### Table: surface energy, electron affinity, mean nearest-neighbour distance and minimum direct gap, films with (11-20) faces

Table of surface energy, electron affinity, mean nearest-neighbour distance and minimum direct gap, calculated with r2SCAN in VASP, covering 14 films with (11-20) faces.

```json
[
  {"crystal": "Al2InBP4(11-20)", "crystal structure": "P3m1", "film": "3.8 Å", "surface energy (J/m²)": 0.420, "electron affinity (eV)": 3.8, "mean nearest-neighbour distance (Å)": 2.1656, "minimum direct gap (eV)": 1.6},
  {"crystal": "Cd4HgS5(11-20)", "crystal structure": "R3m", "film": "6.2 Å", "surface energy (J/m²)": 0.445, "electron affinity (eV)": 4.1, "mean nearest-neighbour distance (Å)": 2.4910, "minimum direct gap (eV)": 1.9},
  {"crystal": "AlCdAsSe(11-20)", "crystal structure": "R3m", "film": "4.1 Å", "surface energy (J/m²)": 0.451, "electron affinity (eV)": 3.4, "mean nearest-neighbour distance (Å)": 2.4278, "minimum direct gap (eV)": 2.7},
  {"crystal": "AlGa2Sb3(11-20)", "crystal structure": "P3m1", "film": "4.4 Å", "surface energy (J/m²)": 0.484, "electron affinity (eV)": 3.8, "mean nearest-neighbour distance (Å)": 2.6101, "minimum direct gap (eV)": 1.6},
  {"crystal": "GaBN2(11-20)", "crystal structure": "P3m1", "film": "8.6 Å", "surface energy (J/m²)": 0.577, "electron affinity (eV)": 2.9, "mean nearest-neighbour distance (Å)": 1.6035, "minimum direct gap (eV)": 2.4},
  {"crystal": "InP(11-20)", "crystal structure": "wurtzite", "film": "6.2 Å", "surface energy (J/m²)": 0.696, "electron affinity (eV)": 4.1, "mean nearest-neighbour distance (Å)": 2.5253, "minimum direct gap (eV)": 1.8},
  {"crystal": "ZnIn4P4S(11-20)", "crystal structure": "R3m", "film": "6.2 Å", "surface energy (J/m²)": 0.707, "electron affinity (eV)": 4.5, "mean nearest-neighbour distance (Å)": 2.4545, "minimum direct gap (eV)": 1.0},
  {"crystal": "Ga3AlAs4(11-20)", "crystal structure": "P3m1", "film": "6.0 Å", "surface energy (J/m²)": 0.715, "electron affinity (eV)": 4.4, "mean nearest-neighbour distance (Å)": 2.4306, "minimum direct gap (eV)": 1.2},
  {"crystal": "Al2SbAs(11-20)", "crystal structure": "R3m", "film": "6.3 Å", "surface energy (J/m²)": 0.726, "electron affinity (eV)": 4.9, "mean nearest-neighbour distance (Å)": 2.4973, "minimum direct gap (eV)": 0.4},
  {"crystal": "GaAlAs2(11-20)", "crystal structure": "R3m", "film": "12.2 Å", "surface energy (J/m²)": 0.794, "electron affinity (eV)": 4.1, "mean nearest-neighbour distance (Å)": 2.4370, "minimum direct gap (eV)": 1.7},
  {"crystal": "GeC5(11-20)", "crystal structure": "P3m1", "film": "8.3 Å", "surface energy (J/m²)": 0.812, "electron affinity (eV)": 4.4, "mean nearest-neighbour distance (Å)": 1.5665, "minimum direct gap (eV)": 1.0},
  {"crystal": "CaZrNi2Sb2(11-20)", "crystal structure": "R3m", "film": "4.3 Å", "surface energy (J/m²)": 1.233, "electron affinity (eV)": 3.0, "mean nearest-neighbour distance (Å)": 2.4954, "minimum direct gap (eV)": 0.5},
  {"crystal": "InN(11-20)", "crystal structure": "wurtzite", "film": "5.4 Å", "surface energy (J/m²)": 1.569, "electron affinity (eV)": 4.8, "mean nearest-neighbour distance (Å)": 2.0965, "minimum direct gap (eV)": 0.6},
  {"crystal": "LiBC(11-20)", "crystal structure": "P6_3/mmc", "film": "6.9 Å", "surface energy (J/m²)": 2.909, "electron affinity (eV)": 3.2, "mean nearest-neighbour distance (Å)": 1.7281, "minimum direct gap (eV)": 1.4}
]
```

Range of minimum direct gap: from 0.4 eV for Al2SbAs(11-20) up to 2.7 eV for AlCdAsSe(11-20). The surface energy broadly runs against the minimum direct gap: a larger minimum direct gap usually comes with a lower surface energy. Against the trend, LiBC(11-20) has a surface energy of 2.909 J/m², higher than the 0.726 J/m² of Al2SbAs(11-20), even though its minimum direct gap of 1.4 eV is larger than the 0.4 eV of Al2SbAs(11-20). Split by whether they contain antimony: 3 crystals do, with a mean minimum direct gap of 0.8 eV, and the rest average 1.6 eV.